The values in the table were obtained from HSE06 calculations in the unnamed plane-wave code and cover the substitution energy and maximum gap near the Fermi level of 8 point defects in crystals that contain oxygen.

| crystal | crystal structure | defect | substitution energy (eV) | max. gap near the Fermi level (eV) |
|---|---|---|---|---|
| TaNO | P2_1/c | Sb-doped, cell of 48 atoms | 9.665 | 1.454 |
| MgTi2O5 | Cmcm | P-doped, cell of 48 atoms | 7.976 | 2.118 |
| LaAlO3 | R-3c | As-doped, cell of 40 atoms | 7.917 | 3.688 |
| GeO2 | Pbcn | Cu-doped, cell of 24 atoms | 6.452 | 2.160 |
| Ti4Bi2O11 | C2/m | S-doped, cell of 34 atoms | 4.051 | 3.506 |
| Ca2PtO4 | Pbam | S-doped, cell of 28 atoms | 1.589 | 2.546 |
| SrTiO3 | I4/mcm | F-doped, cell of 40 atoms | -0.246 | 3.193 |
| LiNbO3 | R3c | Ca-doped, cell of 40 atoms | -0.273 | 4.314 |

Of the crystals in the table, Ca-doped LiNbO3 had the largest maximum gap near the Fermi level, at 4.314 eV, and Sb-doped TaNO the smallest maximum gap near the Fermi level, at 1.454 eV. Across the table, the substitution energy was generally lower for crystals whose maximum gap near the Fermi level was larger. Against this tendency, As-doped LaAlO3 had a larger maximum gap near the Fermi level than S-doped Ca2PtO4 (3.688 eV against 2.546 eV) but a substitution energy that was higher (7.917 eV against 1.589 eV).